# Calculated minimum direct gap, ionisation energy, surface energy and mean nearest-neighbour distance of films that contain sodium

The following table gives the calculated minimum direct gap, ionisation energy, surface energy and mean nearest-neighbour distance for each of 13 films that contain sodium. All values were obtained with PBEsol in VASP.

| crystal | crystal structure | film | minimum direct gap (eV) | ionisation energy (eV) | surface energy (J/m²) | mean nearest-neighbour distance (Å) |
|---|---|---|---|---|---|---|
| NaSrAs(10-10) | P-62m | 13.5 Å | 0.47 | 2.79 | 0.72 | 2.9949 |
| Na2S(001) | Pnma | 4.2 Å | 1.65 | 3.05 | 0.32 | 2.6255 |
| Na2O(111) | antifluorite | 16.0 Å | 1.67 | 3.09 | 0.37 | 2.3949 |
| NaAgO(110) | I4/mmm | 19.9 Å | 1.43 | 3.98 | 0.33 | 2.1356 |
| NaSi2N3(110) | Cmc2_1 | 14.3 Å | 3.34 | 4.46 | 1.51 | 1.8147 |
| NaSc2AgO4(010) | C2/m | 6.4 Å | 2.76 | 4.79 | 1.20 | 2.0269 |
| NaLiAl2O4(010) | C2/m | 4.3 Å | 2.42 | 4.97 | 1.96 | 1.9002 |
| KNaF2(11-20) | R-3m | 5.2 Å | 4.57 | 5.68 | 0.46 | 2.3492 |
| NaNbO3(11-20) | R3c | 5.5 Å | 3.38 | 5.85 | 0.77 | 1.9698 |
| NaTaO3(001) | Pnma | 10.9 Å | 2.92 | 6.35 | 1.14 | 1.9929 |
| Na2MgCl4(100) | Pbam | 6.9 Å | 4.09 | 6.92 | 0.33 | 2.5270 |
| NaSbO3(11-20) | R-3 | 10.7 Å | 2.06 | 7.00 | 1.11 | 2.0409 |
| NaMoO3F(010) | P2_1/m | 3.7 Å | 3.83 | 8.07 | 0.27 | 1.8667 |

The minimum direct gap ranges from 0.47 eV for NaSrAs(10-10) to 4.57 eV for KNaF2(11-20). On the whole, crystals with a larger minimum direct gap also have a higher ionisation energy. Consider, as a counterexample, NaSi2N3(110) and NaSbO3(11-20). The minimum direct gap is 3.34 eV for NaSi2N3(110) and 2.06 eV for NaSbO3(11-20), whereas the ionisation energy is 4.46 eV and 7.00 eV, so the ionisation energy of NaSi2N3(110) is lower despite its larger minimum direct gap.